The mean nearest-neighbour distance, bulk modulus and density of 6 crystals that contain mercury were calculated with r2SCAN+D3(BJ)-ATM by means of the unnamed code. The values are reported in the table below. Unlike the other quantities, the mean atomic mass follows from the formula and is not a calculated result.

```
crystal,structure,mean nearest-neighbour distance (Å),bulk modulus (GPa),density (g/cm³),mean atomic mass (u)
Hg2SeS,P-4m2,2.591,56,7.8,128.05
HgSe,zinc blende,2.666,52,8.0,139.78
Hg4TeSe3,P-43m,2.696,49,7.9,145.86
Hg2TeSe,P-4m2,2.723,47,7.9,151.94
HgTe,zinc blende,2.833,42,7.8,164.09
SrHgPI,Pmm2,2.821,26,5.5,111.52
```

The mean nearest-neighbour distance and the bulk modulus are broadly related in the opposite sense, a larger mean nearest-neighbour distance usually going with a lower bulk modulus. The tendency does not hold for HgTe and SrHgPI. Here HgTe has the larger mean nearest-neighbour distance (2.833 Å, against 2.821 Å for SrHgPI), but its bulk modulus, 42 GPa, is higher than the 26 GPa found for SrHgPI. The values of the bulk modulus extend from 26 GPa, obtained for SrHgPI, up to 56 GPa, obtained for Hg2SeS.